## Maximum atomic spin moment and density of states near the Fermi level of point defects in crystals that contain cobalt

For 14 point defects in crystals that contain cobalt, we calculated maximum atomic spin moment and density of states near the Fermi level with LDA in VASP 6.6.1. The results are in the table. Before the calculations, the structures were relaxed with r2SCAN.

| crystal | crystal structure | defect | max. spin moment of an atom (μB) | DOS within 0.4 eV of the Fermi level (states/eV per atom) |
|---|---|---|---|---|
| CoCuSn4 | P4/mmm | Mn-doped, cell of 24 atoms | 2.51 | 0.549 |
| TaAlCo2 | Heusler | V-doped, cell of 32 atoms | 0.79 | 0.790 |
| Co | fcc | far pair of Pb dopants, cell of 27 atoms | 1.59 | 1.247 |
| BeCo | CsCl type | As-doped, cell of 32 atoms | 0.19 | 0.973 |
| ZrCo2Si2 | I4/mmm | V-doped, cell of 25 atoms | 0.16 | 0.666 |
| TaCoW2 | F-43m | W vacancy (next to 4 Co and 4 W), cell of 31 atoms | 1.05 | 0.907 |
| GaFeCo2 | Heusler | Ir-doped, cell of 32 atoms | 2.69 | 0.761 |
| CoPt | P4/mmm | Ru-doped, cell of 32 atoms | 1.87 | 1.329 |
| CaCo2P2 | I4/mmm | Ca vacancy, cell of 24 atoms | 0.47 | 0.710 |
| Al3Co | P4/mmm | Mn-doped, cell of 32 atoms | 1.83 | 0.513 |
| FeCo2Si | Heusler | Ir-doped, cell of 32 atoms | 2.59 | 1.232 |
| TaCo4Ir | F-43m | Ir vacancy, cell of 23 atoms | 1.09 | 1.541 |
| MnGaCo2 | Heusler | Ni-doped, cell of 32 atoms | 2.67 | 0.734 |
| NbAlCo2 | Heusler | H interstitial, cell of 33 atoms | 0.86 | 0.776 |

Sorted by density of states near the Fermi level, the crystals show no clear pattern in maximum atomic spin moment.